Calculations with r2SCAN in VASP yielded the elastic constant C33, lattice parameter c and Poisson's ratio of 9 crystals of space group I-42d that contain phosphorus, which are listed below.

\begin{tabular}{lrrr}
\hline
crystal & C33 (GPa) & c (Å) & Poisson's ratio \\
\hline
MgPbP2 & 77 & 11.8899 & 0.3002 \\
CdPbP2 & 78 & 11.9719 & 0.2972 \\
MgSiP2 & 90 & 10.1837 & 0.2930 \\
CdSnP2 & 91 & 11.5996 & 0.2908 \\
CuPN2 & 361 & 7.6712 & 0.2888 \\
MgGeP2 & 88 & 10.6152 & 0.2883 \\
CdSiP2 & 110 & 10.4745 & 0.2804 \\
CdGeP2 & 101 & 10.8317 & 0.2757 \\
BeSnP2 & 133 & 10.8752 & 0.2170 \\
\hline
\end{tabular}

As a rule, though not without exceptions, crystals whose elastic constant C33 is higher have a lower Poisson's ratio. An exception is CuPN2: its elastic constant C33 (361 GPa) is higher than that of CdGeP2 (101 GPa), yet its Poisson's ratio (0.2888) is higher than that of CdGeP2 (0.2757).